We start from a table of 9 crystals of space group Pm. The columns give the net spin moment per atom and formation energy, which were obtained from PBEsol calculations run in Quantum ESPRESSO. The mean atomic mass is not a result of the calculations. It follows directly from the chemical formula. Keep in mind that some of these crystals exist only on paper, and calculations of this kind cannot tell us whether all of them can be made.

```
crystal     mean atomic mass (u)  net moment per atom (μB)  formation energy (eV/atom)
Ta2NbVO8                      53                       0.2                     -2.6524
Co6PdIr3                     104                       1.2                      0.1014
CoPd4PtGe3                   100                       0.1                     -0.3958
ZrHfTiVO8                     41                       0.1                     -3.0418
Mn4S5O3                       36                       1.0                     -0.9031
TiRuWMoO8                     46                       0.0                     -2.0599
MnCo4W3P4                     81                       0.3                     -0.5586
Mg2ZnCuO4                     30                       0.1                     -1.7483
MnCo2Pd5                      88                       1.1                     -0.0026
```

The net spin moment per atom ranges from 0.0 μB for TiRuWMoO8 up to 1.2 μB for Co6PdIr3. Comparing the columns, crystals with a larger net spin moment per atom mostly have a higher formation energy as well. Compare Ta2NbVO8 and CoPd4PtGe3. Ta2NbVO8 has the larger net spin moment per atom, 0.2 μB against 0.1 μB. But its formation energy, -2.6524 eV/atom, is lower than the -0.3958 eV/atom of CoPd4PtGe3. Likewise, compare ZrHfTiVO8 with TiRuWMoO8. Although ZrHfTiVO8 has the larger net spin moment per atom of the two (0.1 μB against 0.0 μB), its formation energy is lower (-3.0418 eV/atom against -2.0599 eV/atom). Among the crystals, 3 contain palladium. Their net spin moment per atom averages 0.8 μB, and that of the other crystals averages 0.3 μB.